**Grüneisen parameter and bulk modulus across crystals of space group P3m1 that contain nitrogen**

Below are calculated Grüneisen parameter and bulk modulus for 7 crystals of space group P3m1 that contain nitrogen. Method: PET-OMAD-S, program: UPET 0.3.1.

```
crystal   Grüneisen parameter at 300 K  bulk modulus (GPa)
ScAlGaN3                          1.88                 225
GaBPN                             0.82                 160
AlGa2N3                           0.80                 185
InBPN                             0.75                 131
Al2InN3                           0.75                 170
ScGaN2                            0.69                 155
Sc2InN3                           0.68                 139
```

Grüneisen parameter and bulk modulus tend to move together here. The crystals with a larger Grüneisen parameter mostly show a higher bulk modulus. InBPN and ScGaN2 go against this. InBPN has the larger Grüneisen parameter of the two (0.75 against 0.69), yet its bulk modulus is lower: 131 GPa against 155 GPa. Of all the crystals here, InBPN has the lowest bulk modulus, 131 GPa, and ScAlGaN3 the highest, 225 GPa.